**Calculated densities of states near the Fermi level of crystals that contain bismuth**

For 10 crystals that contain bismuth, the table gives the densities of states near the Fermi level as PBEsol calculations in FLEUR yield them. A prior relaxation with r2SCAN supplies the crystal structures for these calculations. The mean atomic mass in the table follows from the formula and not from the calculations.

```
crystal             DOS within 0.2 eV of the Fermi level (states/eV per atom)  mean atomic mass (u)
Sr2FeBiO6 (Fm-3m)                                                         0.2                    54
BiFeO3 (R3c)                                                              0.7                    63
Na5Sr2Bi3 (I4/mmm)                                                        0.0                    92
NiCu4AgBi2 (Pm)                                                           0.4                   105
Zr3Bi (P6_3/mmc)                                                          1.3                   121
GeBi2Te2Se2 (R-3m)                                                        0.4                   129
Cr3NiBi4 (P-3m1)                                                          0.5                   131
Ag3Bi (Pmm2)                                                              0.3                   133
SrCd2Bi2 (P-3m1)                                                          0.1                   146
AgBi3 (Cmmm)                                                              0.6                   184
```

The mean atomic mass and the density of states near the Fermi level show no clear relation in this table. At the top of the range in density of states near the Fermi level stands Zr3Bi with 1.3 states/eV per atom. At the bottom stands Na5Sr2Bi3 with 0.0 states/eV per atom. Of the crystals in the table, 3 contain strontium. Their mean density of states near the Fermi level is 0.1 states/eV per atom, against 0.6 states/eV per atom for the remainder.